Each row of the table is one of 8 crystals that contain potassium. The columns give the mean nearest-neighbour distance, effective electron mass and band gap. These are results of MS2 calculations in GPAW.

| crystal | structure | mean nearest-neighbour distance (Å) | electron mass (mₑ) | band gap (eV) |
|---|---|---|---|---|
| KSrCO3F | P-6m2 | 1.83 | 0.61 | 4.561 |
| K2SiF6 | Fm-3m | 1.97 | 0.56 | 8.089 |
| KMgF3 | cubic perovskite | 2.16 | 0.51 | 7.758 |
| KZnF3 | cubic perovskite | 2.20 | 0.44 | 3.913 |
| KCdF3 | cubic perovskite | 2.38 | 0.45 | 3.293 |
| KF | rock salt | 2.66 | 0.54 | 6.619 |
| KAuSe | Cmcm | 2.73 | 0.37 | 2.100 |
| K3Sb | Fm-3m | 3.66 | 0.16 | 1.293 |

The mean nearest-neighbour distance ranges from 1.83 Å for KSrCO3F to 3.66 Å for K3Sb. Crystals with a larger mean nearest-neighbour distance mostly have a smaller effective electron mass. Compare KF with KZnF3. KF has a mean nearest-neighbour distance of 2.66 Å, KZnF3 one of 2.20 Å. Still, KF has a larger effective electron mass, with 0.54 mₑ against 0.44 mₑ.